### Minimum direct gap, electron affinity and ionisation energy of films with (11-20) faces

This table brings together 8 films with (11-20) faces and their minimum direct gap, electron affinity and ionisation energy. The numbers come from r2SCAN calculations run in the unnamed code. All calculations start from crystal structures relaxed with PBE.

```
crystal            crystal structure    film  minimum direct gap (eV)  electron affinity (eV)  ionisation energy (eV)
KBrO3(11-20)                     R3m  12.1 Å                     4.69                     2.1                   6.806
ZnCdSe2(11-20)                   R3m   8.4 Å                     1.97                     4.1                   6.035
ZnCdTeSe(11-20)                  R3m  15.3 Å                     1.56                     4.1                   5.704
In5As4N(11-20)                   R3m   4.2 Å                     1.71                     3.8                   5.495
In2AsP(11-20)                    R3m   8.6 Å                     1.30                     4.0                   5.314
Si4Ge2SnC3(11-20)                R3m   3.5 Å                     0.83                     4.1                   4.818
ScInN2(11-20)                   R-3m   6.5 Å                     0.27                     4.2                   4.421
LaAgO2(11-20)               P6_3/mmc   9.6 Å                     2.70                     1.5                   4.221
```

Of all the crystals in the table, KBrO3(11-20) has the largest minimum direct gap at 4.69 eV, while ScInN2(11-20) has the smallest minimum direct gap at 0.27 eV. If you sort the crystals by electron affinity, the minimum direct gap generally falls as you go, if not at every single step. ZnCdSe2(11-20) goes against this: its electron affinity is larger than that of In2AsP(11-20) (4.1 eV against 4.0 eV), yet its minimum direct gap is larger (1.97 eV against 1.30 eV). The mean minimum direct gap is 1.09 eV among the 3 crystals that contain indium, compared with 2.35 eV among the rest.